## Computed formation energy, lattice parameter c and band gap of crystals of space group P-62m that contain selenium

The following table gives calculated formation energy, lattice parameter c and band gap for 6 crystals of space group P-62m that contain selenium. The calculations used PBE as implemented in the unnamed plane-wave code.

\begin{tabular}{lrrr}
\hline
crystal & formation energy (eV/atom) & c (Å) & band gap (eV) \\
\hline
Lu3Sc5Se & -0.3468 & 3.57 & 0.0 \\
Ba2H3Se6N & -0.4901 & 4.63 & 0.2 \\
Rb5NaSe3 & -0.9259 & 5.06 & 1.1 \\
Rb5AgSe3 & -0.8428 & 5.13 & 0.9 \\
Rb5AuSe3 & -0.8358 & 5.14 & 0.6 \\
Rb5CuSe3 & -0.8343 & 5.19 & 0.4 \\
\hline
\end{tabular}

Ordered by formation energy, the crystals stand in exactly the reverse sequence of their order by band gap. Of all entries, the largest band gap belongs to Rb5NaSe3 (1.1 eV) and the smallest band gap to Lu3Sc5Se (0.0 eV). Along the series Rb5CuSe3 0.4 eV, Rb5AgSe3 0.9 eV, Rb5AuSe3 0.6 eV, in which a single element descends one group, the band gap changes direction along the way.